**Surface energy and density of states near the Fermi level for a set of films with (110) faces**

All values in the table are calculated. They cover the surface energy and density of states near the Fermi level of 8 films with (110) faces and come from PBE runs in SIESTA.

```
crystal       crystal structure    film  surface energy (J/m²)  DOS within 0.2 eV of the Fermi level (states/eV per atom)
ZrN(110)              rock salt  16.3 Å                  2.700                                                      0.385
AlCo(110)             CsCl type   8.1 Å                  2.305                                                      0.752
NiPt(110)                P4/mmm   9.6 Å                  2.302                                                      1.555
MoSiGe(110)                I4mm  11.6 Å                  1.963                                                      0.536
AlNi(110)             CsCl type   8.1 Å                  1.709                                                      0.509
IrO2(110)                rutile   6.3 Å                  1.572                                                      0.660
TiTaAl8(110)               P2/m  10.2 Å                  1.388                                                      0.666
CdCu2(110)               I4/mmm   6.5 Å                  1.220                                                      0.415
```

The values give no clear sign that surface energy and density of states near the Fermi level are connected in this set. At the top end, ZrN(110) reaches a surface energy of 2.700 J/m², and at the bottom end CdCu2(110) has 1.220 J/m².